## Listing of volume per atom, formation energy and density for crystals of space group C2

Below are 14 crystals of space group C2 with their volume per atom, formation energy and density, each calculated in UPET using PET-OMAD-S.

\begin{tabular}{lrrr}
\hline
crystal & volume per atom (Å³) & formation energy (eV/atom) & density (g/cm³) \\
\hline
Ti2TaNbV2N6 & 9.5 & -1.44 & 8.12 \\
SiGeSn2Se4S4 & 26.7 & -0.36 & 4.06 \\
ZnAl4CdSe8 & 24.4 & -0.78 & 4.46 \\
ScTaGa2Si2 & 15.9 & -0.36 & 7.32 \\
ScTaGePb3 & 22.1 & 0.08 & 11.51 \\
ScTaGe2Pb2 & 20.2 & -0.03 & 10.75 \\
Ti2CuW3 & 15.3 & 0.21 & 12.89 \\
GaInAs2 & 25.4 & -0.24 & 5.47 \\
GaAg2BSe2S2 & 19.7 & -0.32 & 5.45 \\
Sc2GaInN4 & 11.1 & -0.99 & 6.16 \\
Zn4SiSn3P8 & 21.4 & -0.21 & 4.34 \\
ZnHgSiSe2S2 & 22.6 & -0.48 & 5.41 \\
TaAl2W3Mo2 & 15.4 & -0.13 & 13.21 \\
SnSeS & 24.4 & -0.39 & 5.20 \\
\hline
\end{tabular}

At the top in density stands TaAl2W3Mo2 with 13.21 g/cm³, at the bottom SiGeSn2Se4S4 with 4.06 g/cm³. As a rule, where the volume per atom is larger, the density is lower. Compare GaInAs2 with Zn4SiSn3P8: the volume per atom of GaInAs2 is larger at 25.4 Å³ (against 21.4 Å³), but its density of 5.47 g/cm³ is higher than the 4.34 g/cm³ of Zn4SiSn3P8. GaInAs2 has the larger volume per atom but is still denser than Zn4SiSn3P8. Its atoms are heavier on average, 83.60 u against 55.85 u. Density is mean atomic mass over volume per atom, so the heavier atoms account for the difference. A further exception involves ScTaGePb3 and Sc2GaInN4. Of the two, ScTaGePb3 has the larger volume per atom (22.1 Å³ versus 11.1 Å³) and yet the higher density (11.51 g/cm³ versus 6.16 g/cm³). Although its atoms take up more room, ScTaGePb3 is the denser crystal. The reason is mass: the mean atomic mass of ScTaGePb3 is 153.36 u, while that of Sc2GaInN4 is 41.31 u. Since density equals mean atomic mass divided by volume per atom, this outweighs the larger volume.